### Table of formation energy and lattice parameter a across crystals of space group I-4m2 that contain selenium

This memo covers 8 crystals of space group I-4m2 that contain selenium. Their formation energy and lattice parameter a come from revPBE+D3(BJ) calculations run in CP2K 2026.2 and are given in the table that follows.

\begin{tabular}{lrr}
\hline
crystal & formation energy (eV/atom) & a (Å) \\
\hline
Cd2HgTe2Se & -0.348 & 4.537 \\
Hg5TeSe4 & -0.096 & 4.432 \\
Cd5TeSe4 & -0.457 & 4.388 \\
Cd2PbSe2S & -0.465 & 4.388 \\
Zn2HgTe2Se & -0.370 & 4.300 \\
Cd2HgSe2S & -0.460 & 4.278 \\
Mg5TeSe4 & -1.070 & 4.266 \\
Zn5TeSe4 & -0.577 & 4.059 \\
\hline
\end{tabular}

In most rows, a larger lattice parameter a is paired with a higher formation energy. Treat this as a tendency, not a rule. Cd2PbSe2S and Zn2HgTe2Se go against this tendency. The lattice parameter a of Cd2PbSe2S (4.388 Å) is larger than that of Zn2HgTe2Se (4.300 Å), yet its formation energy (−0.465 eV/atom) is lower than the formation energy of Zn2HgTe2Se (−0.370 eV/atom). The 4 crystals that contain cadmium have a mean lattice parameter a of 4.398 Å. The others average 4.264 Å. For Zn5TeSe4 4.059 Å, Cd5TeSe4 4.388 Å, Hg5TeSe4 4.432 Å, where only one element changes down a group of the periodic table, the lattice parameter a increases throughout.